### Films that contain silicon: ionisation energy and band gap

This table contains 12 films that contain silicon with their ionisation energy and band gap, calculated with HSE06@PBE in GPAW. All structures had been relaxed beforehand using PBE.

```
crystal	crystal structure	film	ionisation energy (eV)	band gap (eV)
Si3Pb2C5(100)	C2	3.7 Å	4.4	0.96
Ge2SiN4(010)	P2_1/m	4.6 Å	6.8	1.59
SiSn(110)	zinc blende	8.6 Å, H-capped	4.9	1.76
Si2GeN4(010)	P2_1/m	4.5 Å	6.8	1.76
Si5Ge(11-20)	P3m1	5.9 Å, H-capped	5.2	2.17
Si15Sb2N18(0001)	–	7 Å, Sb at the surface	5.7	2.25
SnSiO4(010)	Cmmm	9.8 Å	8.3	2.88
Si5Se2S8(110)	–	10 Å, Se at the surface	7.0	3.14
Zr2SiSnO8(100)	I-4m2	6.8 Å	8.5	4.06
SiGeO4(010)	P2_1/c	6.6 Å	9.9	4.65
LiSiNO(100)	Pca2_1	7.9 Å	7.0	4.93
SiO2(100)	rutile	6.3 Å	10.1	6.47
```

Among the crystals listed, ionisation energy is highest for SiO2(100) and lowest for Si3Pb2C5(100), with 10.1 eV and 4.4 eV respectively. A higher ionisation energy mostly goes with a larger band gap.

The tendency does not hold for Ge2SiN4(010) compared with Si5Ge(11-20). Although Ge2SiN4(010) has the higher ionisation energy (6.8 eV, against 5.2 eV for Si5Ge(11-20)), its band gap of 1.59 eV is smaller than the 2.17 eV of Si5Ge(11-20). Crystals that contain oxygen (5 entries) have a mean ionisation energy of 8.8 eV, the others one of 5.8 eV.